Crystals of space group P4mm: Fermi velocity, volume per atom and density

The following table gathers the Fermi velocity, volume per atom and density of 8 crystals of space group P4mm. All values come from calculations with PBEsol, carried out in VASP.

\begin{tabular}{lrrr}
\hline
crystal & mean Fermi velocity (×10⁵ m/s) & volume per atom (Å³) & density (g/cm³) \\
\hline
CuPO2 & 6.155 & 10.361 & 5.07 \\
NiRuSiGe & 4.929 & 12.397 & 8.72 \\
AlNiCuMo & 4.615 & 12.584 & 8.09 \\
Al2CuIr & 4.155 & 13.656 & 9.42 \\
AlCoRuSn & 3.744 & 13.901 & 9.13 \\
PtRuSiGe & 3.113 & 14.363 & 11.47 \\
Ti2CuPt & 3.456 & 14.635 & 10.05 \\
PrLuZnAg & 0.993 & 22.179 & 9.16 \\
\hline
\end{tabular}

The Fermi velocity ranges from 0.993 ×10⁵ m/s for PrLuZnAg up to 6.155 ×10⁵ m/s for CuPO2. We can see a general tendency here: where the volume per atom is larger, the Fermi velocity is mostly lower. Looking closely, Ti2CuPt and PtRuSiGe do not fit the pattern. The volume per atom is 14.635 Å³ for Ti2CuPt and 14.363 Å³ for PtRuSiGe, while the Fermi velocity is 3.456 ×10⁵ m/s for Ti2CuPt and 3.113 ×10⁵ m/s for PtRuSiGe, so the Fermi velocity of Ti2CuPt is higher.